### Calculated volume per atom, degree of spin polarisation near the Fermi level, density of states near the Fermi level and density of crystals of three elements

Listed: 10 crystals of three elements, with their volume per atom, degree of spin polarisation near the Fermi level, density of states near the Fermi level and density from AM05 calculations in SIESTA.

```
crystal   structure  volume per atom (Å³)  degree of spin polarisation (%)  DOS within 0.2 eV of the Fermi level (states/eV per atom)  density (g/cm³)
Ti2CoCu        P4mm                 13.28                               16                                                       1.10              6.8
GaCo3N        Pm-3m                 10.13                               18                                                       0.78              8.5
SrCo2As2     I4/mmm                 17.61                               24                                                       0.74              6.7
CrMoN2       P4/mmm                  9.30                               14                                                       0.73              7.9
Co3Pb2S2       R-3m                 16.34                               30                                                       0.71              9.5
FeRu2Sn     Heusler                 14.62                               54                                                       0.69             10.7
Mn3GaN        Pm-3m                 10.39                               26                                                       0.69              7.9
Cs2MoBr6      Fm-3m                 33.43                              100                                                       0.67              4.6
VSnS4          Cmmm                 20.64                               61                                                       0.46              4.0
MnCrP8           C2                 14.58                               45                                                       0.32              4.0
```

The degree of spin polarisation near the Fermi level tends to be lower where the density of states near the Fermi level is higher. An exception: the density of states near the Fermi level of GaCo3N is higher than that of CrMoN2 (0.78 states/eV per atom against 0.73 states/eV per atom), but its degree of spin polarisation near the Fermi level is higher (18 % against 14 %). Of all entries, Cs2MoBr6 has the highest degree of spin polarisation near the Fermi level and CrMoN2 the lowest: 100 % and 14 %.